The table below lists the density and volume per atom of 15 crystals of space group R-3m that contain phosphorus, calculated with PBE in VASP. Unlike the other columns, the mean atomic mass is derived from the formula alone and not from the calculations.

| crystal | mean atomic mass (u) | density (g/cm³) | volume per atom (Å³) |
|---|---|---|---|
| In3P2 | 81.3 | 5.85 | 23.1 |
| Ge4P | 64.3 | 4.77 | 22.4 |
| Ga2P3 | 46.5 | 4.45 | 17.3 |
| In3P | 93.9 | 4.39 | 35.5 |
| Y2P | 69.6 | 4.21 | 27.5 |
| Ti2P3 | 37.7 | 4.05 | 15.5 |
| Sc3BP2 | 34.6 | 3.33 | 17.3 |
| Al2P3 | 29.4 | 2.96 | 16.4 |
| B2P3 | 22.9 | 2.96 | 12.8 |
| PC2 | 18.3 | 2.94 | 10.3 |
| B2P | 17.5 | 2.80 | 10.4 |
| Al3BP2 | 25.6 | 2.78 | 15.3 |
| BeB3P2 | 17.2 | 2.14 | 13.3 |
| RbP3 | 44.6 | 1.95 | 38.0 |
| Li3SiP2 | 18.5 | 1.31 | 23.4 |

Crystals with a higher mean atomic mass tend to have a larger volume per atom as well, although the relation is not strict. A counterexample is provided by Ti2P3 and Li3SiP2. The former has the higher mean atomic mass, 37.7 u as opposed to 18.5 u, but the smaller volume per atom, 15.5 Å³ as opposed to 23.4 Å³.

In3P2 and RbP3 also depart from the tendency. The mean atomic mass of In3P2 is higher (81.3 u compared with 44.6 u), but its volume per atom is smaller, at 23.1 Å³ against 38.0 Å³ for RbP3. The largest volume per atom in the table belongs to RbP3 (38.0 Å³), whereas the smallest volume per atom is found for PC2 (10.3 Å³).